Energy above the bulk, layer spacing, mean nearest-neighbour distance and minimum direct gap of sheets that contain tin: Calculated Values

Calculated with r2SCAN+D3(BJ) in VASP, the energy above the bulk, layer spacing, mean nearest-neighbour distance and minimum direct gap of 11 sheets that contain tin are collected in the table below.

| crystal | form | energy above the bulk (J/m²) | layer spacing (Å) | mean nearest-neighbour distance (Å) | minimum direct gap (eV) |
|---|---|---|---|---|---|
| SnF4 | 3 layers | 0.5 | 3.883 | 1.95 | 4.372 |
| SnO2 | 5 layers | 0.4 | 4.405 | 2.09 | 2.583 |
| SnS2 | 5 layers | 0.3 | 5.965 | 2.57 | 2.094 |
| HfSn2S6 | 2 layers | 0.3 | 5.978 | 2.55 | 1.824 |
| Zr2HfSnS8 | 2 layers | 0.3 | 5.925 | 2.54 | 1.577 |
| PtSnSe2S2 | 3 layers | 0.4 | 5.786 | 2.47 | 1.395 |
| SnSe2 | 3 layers | 0.3 | 6.243 | 2.71 | 1.296 |
| ZrSnS4 | 3 layers | 0.3 | 5.925 | 2.55 | 1.244 |
| ZrSn2Se3S3 | 2 layers | 0.3 | 6.142 | 2.60 | 1.047 |
| TiSn2Se3S3 | 2 layers | 0.3 | 6.064 | 2.53 | 0.748 |
| CdSnS2 | 3 layers | 0.4 | 7.713 | 2.54 | 0.383 |

Of all entries, SnSe2 reaches the largest mean nearest-neighbour distance (2.71 Å) and SnF4 the smallest (1.95 Å). Crystals with a larger mean nearest-neighbour distance mostly have a lower energy above the bulk. Compare CdSnS2 with TiSn2Se3S3: the mean nearest-neighbour distance is 2.54 Å against 2.53 Å, while the energy above the bulk is 0.4 J/m² against 0.3 J/m², so CdSnS2 has the higher energy above the bulk despite the larger mean nearest-neighbour distance. With almost equal mean nearest-neighbour distances of 2.57 Å and 2.54 Å, the crystals SnS2 and CdSnS2 still differ in energy above the bulk, at 0.3 J/m² and 0.4 J/m².